# Net spin moment per atom, work function and mean nearest-neighbour distance of films with (110) faces that contain cobalt

The table lists the net spin moment per atom, work function and mean nearest-neighbour distance of 13 films with (110) faces that contain cobalt. All values were calculated with PBE in VASP 6.6.1.

| crystal | crystal structure | film | net moment per atom (μB) | work function (eV) | mean nearest-neighbour distance (Å) |
|---|---|---|---|---|---|
| HfCo(110) | CsCl type | 6.7 Å | 0.00 | 4.03 | 2.6395 |
| TiCo(110) | – | 8 Å, Ti at the surface | 0.11 | 4.09 | 2.4815 |
| V3GaCo3Si2(110) | – | 12 Å, Ga at the surface | 0.19 | 4.46 | 2.3148 |
| Co3NiB2(110) | Fmm2 | 7.2 Å | 0.53 | 4.67 | 2.0376 |
| Co2Pd7(110) | – | 12 Å, Co at the surface | 0.75 | 4.24 | 2.5921 |
| CoNiCu(110) | I4mm | 5.3 Å | 0.80 | 4.67 | 2.4457 |
| CoNiPt2(110) | Pmmm | 4.4 Å | 0.91 | 5.27 | 2.5651 |
| FeCo2Ni2(110) | I4/mmm | 7.0 Å | 1.52 | 4.61 | 2.4202 |
| Co(110) | fcc | 8.7 Å | 1.70 | 4.43 | 2.3894 |
| MnCo3(110) | Pmmm | 8.1 Å | 2.00 | 4.68 | 2.4249 |
| Fe2CoPd(110) | P4/mmm | 3.9 Å | 2.03 | 4.62 | 2.4040 |
| Fe3Co2Pt(110) | P4/mmm | 3.9 Å | 2.14 | 4.80 | 2.4197 |
| Fe3Co2(110) | – | 10 Å, Co at the surface | 2.24 | 4.72 | 2.4105 |

Fe3Co2(110) has the largest net spin moment per atom in the table, at 2.24 μB. HfCo(110) has the smallest, at 0.00 μB. Sorting by work function roughly sorts by net spin moment per atom in the same direction. The match is not exact.

Co3NiB2(110) has a larger work function than Co(110), at 4.67 eV against 4.43 eV. Yet its net spin moment per atom is smaller, at 0.53 μB against 1.70 μB. The mean net spin moment per atom is 1.98 μB for the 4 crystals that contain iron. It is 0.78 μB for the remaining ones. The work function hardly separates Co3NiB2(110) (4.67 eV) from MnCo3(110) (4.68 eV). The net spin moment per atom does, with 0.53 μB against 2.00 μB.